The table lists 8 point defects in crystals that contain sulfur together with their maximum gap near the Fermi level and maximum atomic spin moment. All values were calculated with rVV10 in the unnamed plane-wave code.

```
crystal  crystal structure                                                            defect  max. gap near the Fermi level (eV)  max. spin moment of an atom (μB)
BiS2                  C2/m                                         I-doped, cell of 36 atoms                                 0.4                              0.48
GeS2              P4_2/nmc                                        In-doped, cell of 54 atoms                                 0.7                              0.05
SnS2                P6_3mc                                        Mn-doped, cell of 54 atoms                                 0.5                              2.88
S                   P3_221                                        Li-doped, cell of 27 atoms                                 0.9                              0.17
SiS2                  Ibam                                        Bi-doped, cell of 48 atoms                                 2.2                              0.13
ZrS3                P2_1/m  N-doped, +2% biaxial strain in the (001) plane, cell of 32 atoms                                 0.6                              0.26
MnSbS3                 R-3                                       S vacancy, cell of 29 atoms                                 0.2                              3.09
Sb2S3                 Pnma                                        As-doped, cell of 40 atoms                                 1.2                              0.41
```

- Sorting the rows by maximum gap near the Fermi level reveals a pattern. Crystals whose maximum gap near the Fermi level is larger tend to have a maximum atomic spin moment that is smaller, though not in every case.
- Not every pair fits. Compare As-doped Sb2S3 (maximum gap near the Fermi level 1.2 eV, maximum atomic spin moment 0.41 μB) with In-doped GeS2 (maximum gap near the Fermi level 0.7 eV, maximum atomic spin moment 0.05 μB). The maximum gap near the Fermi level is larger for As-doped Sb2S3, and yet the maximum atomic spin moment is larger.
- The S vacancy in MnSbS3 has the largest maximum atomic spin moment in the table, 3.09 μB. At the other end, In-doped GeS2 has the smallest maximum atomic spin moment, 0.05 μB.